### Reading a table of outward shift of the neighbours, defect formation energy and maximum shift of a host atom for point defects in crystals that contain strontium

We calculated the outward shift of the neighbours, defect formation energy and maximum shift of a host atom of 13 point defects in crystals that contain strontium with PET-OMat-S, running the calculations in UPET 0.3.1. The table gathers the results.

| crystal | crystal structure | defect | mean outward shift of neighbours (Å) | defect formation energy (eV) | max. shift of a host atom (Å) |
|---|---|---|---|---|---|
| SrHfN2 | R-3m | Hf vacancy, cell of 27 atoms | 0.30 | 10.75 | 0.31 |
| SrTiO3 | cubic perovskite | Sr-on-Ti antisite, cell of 35 atoms | 0.23 | 8.69 | 0.47 |
| BaSrTi2O6 | P4mm | Ba vacancy, cell of 39 atoms | 0.04 | 7.91 | 0.07 |
| SrCaBr4 | R-3m | Ca vacancy, cell of 23 atoms | 0.13 | 7.48 | 0.15 |
| Sr2SnS4 | Ama2 | Sr vacancy (8-fold site), cell of 27 atoms | 0.09 | 6.90 | 0.45 |
| SrLiN | P4_2/mmc | N vacancy, cell of 23 atoms | 0.09 | 2.10 | 0.15 |
| SrBi2Te4 | – | Bi vacancy, sheet, cell of 27 atoms | 0.24 | 1.87 | 0.94 |
| Sr5Si3 | I4/mcm | Si vacancy (8-fold site), cell of 31 atoms | 0.09 | 1.46 | 0.24 |
| SrTiSi2 | Pmc2_1 | Si vacancy (4-fold site), cell of 31 atoms | -0.08 | 1.14 | 0.11 |
| SrAlSi | P-6m2 | Al-on-Si antisite, cell of 24 atoms | 0.02 | 0.52 | 0.02 |
| Sr2ZrCu2Se5 | C2/m | Cu vacancy, cell of 29 atoms | -0.06 | 0.39 | 0.13 |
| SrNiAgAs2 | I-4m2 | Ag vacancy, +2% biaxial strain in the (001) plane, cell of 24 atoms | -0.36 | -0.52 | 0.36 |
| Sr2As | I4/mmm | Sr vacancy (8-fold site), cell of 29 atoms | -0.13 | -1.60 | 0.49 |

For defect formation energy, the table runs from -1.60 eV for the Sr vacancy in Sr2As up to 10.75 eV for the Hf vacancy in SrHfN2. A crystal with a higher defect formation energy will, more often than not, also have a larger outward shift of the neighbours. The Ba vacancy in BaSrTi2O6 and the Bi vacancy in SrBi2Te4 run against this tendency. The Ba vacancy in BaSrTi2O6 has the higher defect formation energy of the two (7.91 eV and 1.87 eV), while its outward shift of the neighbours is smaller (0.04 Å and 0.24 Å).

Each defect is neutral, and its energy is for atoms exchanged with the pure elements.